### Band gap, density and volume per atom in a set of crystals that contain tellurium

Using the unnamed code at the PBEsol level, I obtained the band gap, density and volume per atom for 12 crystals that contain tellurium, as tabulated below. With PBEsol, calculated band gaps generally come out below the measured ones.

```
crystal        structure  band gap (eV)  density (g/cm³)  volume per atom (Å³)
Ni2TeSe            P-4m2          0.000              6.7                19.948
In2Te               C2/m          0.000              6.7                29.436
PdPtTe4           P2_1/c          0.000              9.4                23.790
ZnHg2Te3              Cc          0.000              7.3                32.099
Cd2Cu4Sn2Te7S         Cm          0.000              6.0                28.218
TlBiTe2             R-3m          0.220              8.2                33.739
MgZn2Hg2Te5        I-4m2          0.337              6.3                31.555
Ga2Cu2Te3S            C2          0.406              5.8                24.383
Mg4CdHg5Te10          C2          0.442              6.1                33.983
TeO3                R-3c          1.361              6.2                11.680
LiInTe2            I-42d          1.468              4.8                32.393
ZnBeTe2            P-4m2          1.618              5.5                24.869
```

Crystals with a larger band gap tend to have a lower density. Compare TlBiTe2 and Cd2Cu4Sn2Te7S. The band gap of TlBiTe2 is larger (0.220 eV against 0.000 eV), but its density is higher (8.2 g/cm³ against 6.0 g/cm³), contrary to the tendency. Likewise, the band gap of TeO3 (1.361 eV) is larger than that of Ga2Cu2Te3S (0.406 eV), while the density of TeO3 (6.2 g/cm³) is higher than that of Ga2Cu2Te3S (5.8 g/cm³).